## Crystals of space group I4/m that contain oxygen, volume per atom and density

I calculated the volume per atom and density of 20 crystals of space group I4/m that contain oxygen with PET-OMat-S in UPET 0.3.1, and the table below lists the results. I took the mean atomic mass from the formula, not from the calculations.

\begin{tabular}{lrrr}
\hline
crystal & volume per atom (Å³) & mean atomic mass (u) & density (g/cm³) \\
\hline
Ca2TiMoO6 & 12.008 & 32.0 & 4.425 \\
Ca2MnPbO6 & 12.546 & 43.8 & 5.801 \\
Sr2HfSnO6 & 13.818 & 56.8 & 6.831 \\
KRu4O8 & 12.192 & 44.0 & 5.986 \\
HfO2 & 14.586 & 70.2 & 7.987 \\
Ca2HfPbO6 & 13.806 & 56.2 & 6.758 \\
MgCd2MoO6 & 11.929 & 44.1 & 6.140 \\
Ba2ZrSnO6 & 14.913 & 58.1 & 6.465 \\
BaTiO3 & 15.889 & 46.6 & 4.874 \\
Sr2HfMnO6 & 12.600 & 50.5 & 6.651 \\
Li4WO4 & 10.732 & 30.6 & 4.738 \\
Sr2CoReO6 & 12.674 & 51.6 & 6.766 \\
Ca2TaBiO6 & 14.436 & 56.6 & 6.511 \\
Sr2VIrO6 & 12.162 & 51.4 & 7.024 \\
HfTiPb2O6 & 13.309 & 73.7 & 9.192 \\
ZrTiPb2O6 & 13.455 & 64.9 & 8.016 \\
WTeO6 & 13.567 & 50.9 & 6.234 \\
Ca2TiPbO6 & 12.937 & 43.1 & 5.535 \\
PbZrO3 & 18.149 & 69.3 & 6.339 \\
Sr2TaAlO6 & 12.146 & 47.9 & 6.551 \\
\hline
\end{tabular}

Crystals with a higher mean atomic mass mostly have a higher density as well, though not in every case. Compare PbZrO3 and Sr2VIrO6. The mean atomic mass of PbZrO3 is higher (69.3 u against 51.4 u), and still its density is lower (6.339 g/cm³ against 7.024 g/cm³). Although the atoms of PbZrO3 are heavier than those of Sr2VIrO6, it comes out less dense, because each atom occupies 18.149 Å³ while in Sr2VIrO6 it is 12.162 Å³.